Using MACE with MACE-MPA-0, we computed the elastic constant C13, lattice parameter a and density of 7 crystals of space group P31m. The table summarizes the results.

```
crystal        C13 (GPa)   a (Å)  density (g/cm³)
TaNbN                217  5.3543             11.7
Nb5SiC6              138  6.2639              6.1
YSc3Ga3In2As9         57  6.7566              5.8
Ga3B2SbAs3N3          42  6.0380              5.6
Zn6Te5S               26  7.4397              5.2
Cd2BiAsTe6            19  7.2475              6.5
Cd2BiTe6N              2  7.3515              6.8
```

Broadly, a higher elastic constant C13 goes with a smaller lattice parameter a in this set. Compare Nb5SiC6 and Ga3B2SbAs3N3: Nb5SiC6 has the higher elastic constant C13, 138 GPa against 42 GPa, yet its lattice parameter a of 6.2639 Å is larger than the 6.0380 Å found for Ga3B2SbAs3N3.